Calculations with PBE, carried out in the unnamed plane-wave code, provided the density, bulk modulus, shear modulus and volume per atom of the 11 crystals that contain barium given in the table.

| crystal | structure | density (g/cm³) | bulk modulus (GPa) | shear modulus (GPa) | volume per atom (Å³) |
|---|---|---|---|---|---|
| BaSr | CsCl type | 3.169 | 9.99 | 5.5 | 58.94 |
| BaSrCa2N2Cl2 | R3m | 3.755 | 49.52 | 27.7 | 22.33 |
| BaNaCuO2 | C2/c | 4.695 | 44.63 | 12.2 | 18.10 |
| BaSe | rock salt | 4.869 | 35.96 | 21.2 | 36.88 |
| Ba2NaRuO6 | Fm-3m | 5.690 | 81.51 | 41.1 | 14.44 |
| Ba2ScSbO6 | Fm-3m | 6.265 | 136.11 | 88.8 | 14.24 |
| Ba2SbPO6 | Fm-3m | 6.428 | 137.09 | 66.8 | 13.52 |
| Ba2Cd2BiAsF2 | P4mm | 6.606 | 38.89 | 19.9 | 25.81 |
| Ba2TiPbO6 | P4/mmm | 7.082 | 122.36 | 77.9 | 14.67 |
| Ba3ZrHf2O9 | P-3m1 | 7.432 | 153.31 | 96.3 | 14.96 |
| BaSrHf2O6 | Fm-3m | 7.712 | 156.97 | 98.0 | 14.60 |

With 98.0 GPa, BaSrHf2O6 has the highest shear modulus of all crystals in the table, whereas the shear modulus of BaSr is lowest, at 5.5 GPa. In general, a higher shear modulus is accompanied by a higher bulk modulus. This trend is not followed by BaSe and BaNaCuO2. For BaSe, the shear modulus is 21.2 GPa and the bulk modulus is 35.96 GPa, while for BaNaCuO2 they are 12.2 GPa and 44.63 GPa. Thus the shear modulus of BaSe is higher, but its bulk modulus is lower. A mean shear modulus of 68.7 GPa is obtained for the 7 crystals that contain oxygen, compared with 18.6 GPa for the rest.

From calculations of this kind it is not apparent whether all of these crystals can be made. Some of them exist only on paper.